The band gap, mean nearest-neighbour distance and surface energy of films that contain tellurium

The unnamed code was used with LDA to calculate the band gap, mean nearest-neighbour distance and surface energy of 11 films that contain tellurium. The table gives the results.

```
crystal	crystal structure	film	band gap (eV)	mean nearest-neighbour distance (Å)	surface energy (J/m²)
GaIn3Te4(100)	I-42m	16.4 Å	0.000	2.8324	0.278
PbTe(110)	rock salt	9.0 Å	0.727	3.0114	0.398
Mg2CdHg2Te3S2(010)	Cm	6.5 Å	1.585	2.5567	0.394
Be2Cd2HgTe5(11-20)	R3m	8.6 Å	1.435	2.5561	0.253
YBiTeO2(100)	I4mm	3.9 Å	1.593	2.2879	0.790
Te5Se(100)	C2	5.9 Å	0.306	2.8804	0.409
Y4Te4SeS(100)	Imm2	8.9 Å	0.468	2.7920	0.717
MgSnTeS(11-20)	R3m	18.3 Å	0.450	2.6557	0.519
ZnHg2Te3(010)	Imm2	13.3 Å	0.577	2.6486	0.269
Zn2CdHg2Te5(010)	Cm	8.8 Å	1.123	2.6347	0.317
CdSnTe2(11-20)	R-3m	4.3 Å	0.721	2.7879	0.288
```

Crystals with a larger mean nearest-neighbour distance mostly have a smaller band gap. PbTe(110) and MgSnTeS(11-20) break the tendency. With 3.0114 Å, the mean nearest-neighbour distance of PbTe(110) is larger than the 2.6557 Å of MgSnTeS(11-20). Its band gap, 0.727 eV, is larger than the 0.450 eV of MgSnTeS(11-20).